11 bismuth-doped crystals with their distance to the site's neighbours and change in volume per atom, calculated with PET-OMat-S+D3(BJ) in UPET.

```
crystal   crystal structure                                                                 defect  mean distance to neighbours (Å)  change in volume (%)
Na3Sb                  Cmcm  Bi-doped, −1.2% biaxial strain in the (11-20) plane, cell of 32 atoms                             3.28                  0.35
CaLiSb               P4/nmm      Bi-doped, +1% biaxial strain in the (001) plane, cell of 24 atoms                             3.07                  0.54
Cd4Te3Se               P3m1                                             Bi-doped, cell of 32 atoms                             2.82                  0.60
Se                   P3_121     Bi-doped, +3% biaxial strain in the (0001) plane, cell of 27 atoms                             2.77                  0.78
In4Se3S                P3m1                                             Bi-doped, cell of 32 atoms                             2.88                  1.67
CdSe              rock salt                                             Bi-doped, cell of 32 atoms                             2.96                  1.97
BeGeS3                  R3m                                             Bi-doped, cell of 35 atoms                             2.69                  3.10
ZrTiO4                I-4m2      Bi-doped, −1% biaxial strain in the (001) plane, cell of 30 atoms                             2.22                  3.87
Mo2Se3S                P3m1                                             Bi-doped, cell of 24 atoms                             2.80                  4.51
W2SeS3                 P3m1                                             Bi-doped, cell of 24 atoms                             2.72                  4.54
WMoO4                 P-6m2                                             Bi-doped, cell of 24 atoms                             2.29                  4.78
```

Distance to the site's neighbours is largest for Bi-doped Na3Sb (3.28 Å) and smallest for Bi-doped ZrTiO4 (2.22 Å). Where change in volume per atom is larger, distance to the site's neighbours is mostly smaller. An exception is Bi-doped CdSe: its change in volume per atom is larger than that of Bi-doped Cd4Te3Se (1.97 % against 0.60 %), yet its distance to the site's neighbours is larger (2.96 Å against 2.82 Å).